Bulk modulus, volume per atom and band gap of crystals of space group P3m1

This table brings together 11 crystals of space group P3m1 and reports their bulk modulus, volume per atom and band gap, which we compute with r2SCAN+rVV10 in the unnamed plane-wave code. Unlike the other columns, the mean atomic mass needs no calculation, since the formula fixes it.

```
crystal      mean atomic mass (u)  bulk modulus (GPa)  volume per atom (Å³)  band gap (eV)
Al3As2P                      43.6               82.02                 21.94          1.682
Al4Se3S                      47.1               32.21                 24.21          1.482
TiSnSeS3                     57.0               37.23                 22.02          0.216
PtSO                         81.0               84.09                 14.16          0.830
In4Se3S                      91.0               28.73                 28.76          0.918
PbCl2                        92.7               18.77                 30.29          3.115
GaInSb2                     107.0               49.29                 31.54          0.000
PbBr2                       122.3               16.19                 35.12          2.865
Pb3TeSeS                    143.4               52.46                 29.62          0.720
Bi5AsTe3Se3                 145.0               36.44                 31.01          0.000
PbI2                        153.7               14.14                 42.40          2.588
```

The volume per atom and the bulk modulus mostly move in opposite directions in this table. One exception involves GaInSb2 and In4Se3S. Although GaInSb2 has the larger volume per atom, with 31.54 Å³ against 28.76 Å³, its bulk modulus of 49.29 GPa is higher than that of In4Se3S, 28.73 GPa.